# Computed substitution energy, distance to the site's neighbours and change in volume per atom across sulfur-doped crystals

Using VASP 6.6.1 with r2SCAN, the substitution energy, distance to the site's neighbours and change in volume per atom were calculated for 12 sulfur-doped crystals, and the table below gives the values.

```
crystal   crystal structure                     defect  substitution energy (eV)  mean distance to neighbours (Å)  change in volume (%)
KCdSb                P4/nmm  S-doped, cell of 24 atoms                    -0.419                            2.900                 -0.46
InAs              rock salt  S-doped, cell of 32 atoms                    -1.376                            2.832                 -0.36
Ca2AsCl                P3m1  S-doped, cell of 36 atoms                     1.640                            2.774                 -0.64
PdTe              NiAs type  S-doped, cell of 32 atoms                     0.581                            2.715                 -1.44
GaIn3As4               Amm2  S-doped, cell of 32 atoms                     0.061                            2.658                  0.56
Cd2TeSe                 R3m  S-doped, cell of 28 atoms                     0.036                            2.599                 -0.86
ScInN2                 P2/m  S-doped, cell of 24 atoms                     1.907                            2.500                  5.08
Zr3GeO8               I-42m  S-doped, cell of 24 atoms                     5.027                            2.482                  6.79
GaAlAs2                  Cm  S-doped, cell of 32 atoms                     0.532                            2.467                 -0.01
Ga5BP6                 P3m1  S-doped, cell of 36 atoms                     0.650                            2.413                  0.33
Mn2B                 I4/mcm  S-doped, cell of 24 atoms                     1.947                            2.209                  2.74
HfB2                 P6/mmm  S-doped, cell of 54 atoms                     5.285                            1.986                  1.14
```

The distance to the site's neighbours spans from 1.986 Å for S-doped HfB2 up to 2.900 Å for S-doped KCdSb. Where the substitution energy is higher, the distance to the site's neighbours is mostly smaller. S-doped Ca2AsCl and S-doped Cd2TeSe run against this tendency: the substitution energy of S-doped Ca2AsCl is higher (1.640 eV against 0.036 eV), yet its distance to the site's neighbours is larger (2.774 Å against 2.599 Å). Averaged over the 3 crystals that contain boron, the distance to the site's neighbours is 2.203 Å. For the remaining crystals the mean is 2.659 Å. Here the defects carry no charge, and their energies are taken with the pure elements as the source and sink of atoms.